The table lists the maximum gap near the Fermi level and maximum atomic spin moment of 7 point defects in crystals that contain zinc, calculated with r2SCAN in the unnamed plane-wave code.

| crystal | crystal structure | defect | max. gap near the Fermi level (eV) | max. spin moment of an atom (μB) |
|---|---|---|---|---|
| ZnTe | zinc blende | Hf-doped, cell of 32 atoms | 1.478 | 1.015 |
| ZnH2O2 | – | H vacancy, sheet, cell of 34 atoms | 2.712 | 0.409 |
| Zn2CdHgS4 | P3m1 | Mn-doped, cell of 32 atoms | 1.157 | 4.213 |
| ZnF2 | Pbcn | 25% Cu | 1.643 | 0.788 |
| ZnGa2S4 | P-42m | Ag-doped, cell of 28 atoms | 2.142 | 0.144 |
| ZnAlInSe4 | I-4 | Cl-doped, cell of 35 atoms | 1.225 | 0.200 |
| ZnSe | zinc blende | close pair of Fe dopants, cell of 54 atoms | 0.688 | 3.441 |

Where the maximum gap near the Fermi level is larger, the maximum atomic spin moment is mostly smaller. ZnF2 with 25% Cu and Cl-doped ZnAlInSe4 go against this: ZnF2 with 25% Cu has the larger maximum gap near the Fermi level (1.643 eV against 1.225 eV), yet its maximum atomic spin moment is larger (0.788 μB against 0.200 μB). At 2.712 eV, the maximum gap near the Fermi level of the H vacancy in ZnH2O2 is the largest in the table. That of ZnSe (close pair of Fe dopants), 0.688 eV, is the smallest.